Numerical results for crystals of space group P4mm that contain carbon: maximum zone-centre phonon frequency without LO shift and lattice parameter a

The following table holds the maximum zone-centre phonon frequency without LO shift and lattice parameter a of 8 crystals of space group P4mm that contain carbon. The values come from calculations in UPET with PET-OMAD-S.

```
crystal    max. phonon at Γ, no LO shift (cm⁻¹)  a (Å)
NaTi2PC                                   583.3  4.018
KTi2PC                                    567.9  4.029
CsTi2PC                                   562.5  4.035
MgTaOs2C4                                1212.9  3.574
MgVOs2C4                                 1247.0  3.572
RbTi2PC                                   564.4  4.034
Hf3SiCN3                                  641.5  3.164
Nb2V2CN3                                  667.8  3.015
```

Crystals with a higher maximum zone-centre phonon frequency without LO shift tend to have a smaller lattice parameter a. Compared with Hf3SiCN3, MgTaOs2C4 has a higher maximum zone-centre phonon frequency without LO shift (1212.9 cm⁻¹ against 641.5 cm⁻¹) but a lattice parameter a that is larger (3.574 Å against 3.164 Å). This pair runs against the tendency. In the table, the maximum zone-centre phonon frequency without LO shift of MgVOs2C4 (1247.0 cm⁻¹) is the highest, and that of CsTi2PC (562.5 cm⁻¹) the lowest.